### Maximum atomic spin moment and density of states near the Fermi level of films that contain silicon

The table below lists the maximum atomic spin moment and density of states near the Fermi level of 6 films that contain silicon, all calculated with r2SCAN in VASP 6.6.1. These calculations start from crystal structures that had been relaxed with another method, namely PBE.

| crystal | crystal structure | film | max. spin moment of an atom (μB) | DOS within 0.2 eV of the Fermi level (states/eV per atom) |
|---|---|---|---|---|
| La2Ni2SiC3(010) | – | 9 Å, Si at the surface | 0.11 | 0.37 |
| ZrVW2Si4(010) | – | 10 Å, V at the surface | 2.40 | 0.50 |
| ZrTiCoSi2(100) | I-4m2 | 7.6 Å | 0.65 | 0.55 |
| YTiSi(100) | P4/nmm | 4.0 Å | 0.93 | 0.56 |
| FeRu2Si(110) | Heusler | 6.3 Å | 3.27 | 0.71 |
| Mn3Si(110) | Fm-3m | 8.0 Å | 3.22 | 0.85 |

The highest density of states near the Fermi level in this table is that of Mn3Si(110), 0.85 states/eV per atom, while the lowest is that of La2Ni2SiC3(010), 0.37 states/eV per atom. The density of states near the Fermi level and the maximum atomic spin moment tend to rise together in this table, although not without exception. Compare ZrTiCoSi2(100) with ZrVW2Si4(010). Although ZrTiCoSi2(100) has the higher density of states near the Fermi level of the two (0.55 states/eV per atom and 0.50 states/eV per atom), its maximum atomic spin moment of 0.65 μB is smaller than the 2.40 μB of ZrVW2Si4(010).